### A table of crystals that contain molybdenum with their effective electron mass and minimum direct gap

The following table holds 6 crystals that contain molybdenum. For each of them the effective electron mass and minimum direct gap were calculated with PBE, and the program used was PySCF. The atomic positions and cell shapes come from an earlier relaxation with PBE+D3(BJ).

```
crystal    structure  electron mass (mₑ)  minimum direct gap (eV)
Mo2Te3Se        P3m1                0.48                      0.9
WMoO4          P-6m2                0.63                      1.3
WMoSe2S2       P-6m2                0.64                      0.7
MoSe2       P6_3/mmc                0.52                      1.5
WMoTe2Se2      P-6m2                0.69                      0.5
MoSnTeO8        P3m1                0.48                      1.5
```

If we compare two crystals, the one with the larger minimum direct gap will in most cases have the smaller effective electron mass. MoSe2 and Mo2Te3Se go against this. Although MoSe2 has the larger minimum direct gap of the two (1.5 eV and 0.9 eV), its effective electron mass of 0.52 mₑ is larger than the 0.48 mₑ of Mo2Te3Se.